**Formation energy and mean nearest-neighbour distance of crystals that contain lithium**

The formation energy and mean nearest-neighbour distance given here for 9 crystals that contain lithium are calculated values, obtained with MACE-MPA-0 in MACE.

| crystal | structure | formation energy (eV/atom) | mean nearest-neighbour distance (Å) |
|---|---|---|---|
| Li3TlTe3 | Pm-3m | -0.551 | 3.033 |
| Li4TiS4 | I-42m | -1.332 | 2.369 |
| Na7LiB4O10 | P1 | -2.225 | 1.713 |
| Li5LaSi4 | P4/m | -0.110 | 2.602 |
| LiCo4Bi2P | P4/mmm | -0.022 | 2.394 |
| LiCrAsCl | P3m1 | -0.668 | 2.512 |
| Na2Li2TeO | R3m | -1.054 | 2.384 |
| Li2AgBr3 | C2/m | -1.248 | 2.783 |
| RbLiNb2O6 | R3 | -2.587 | 2.023 |

A larger mean nearest-neighbour distance is in general accompanied by a higher formation energy. An exception is formed by Li2AgBr3 and LiCo4Bi2P: Li2AgBr3 has the larger mean nearest-neighbour distance (2.783 Å against 2.394 Å), yet its formation energy is lower (-1.248 eV/atom against -0.022 eV/atom). Values of mean nearest-neighbour distance extend from 1.713 Å, calculated for Na7LiB4O10, up to 3.033 Å, calculated for Li3TlTe3. Although the mean nearest-neighbour distance is almost equal for Li4TiS4 (2.369 Å) and LiCo4Bi2P (2.394 Å), the formation energy differs markedly, being -1.332 eV/atom and -0.022 eV/atom respectively.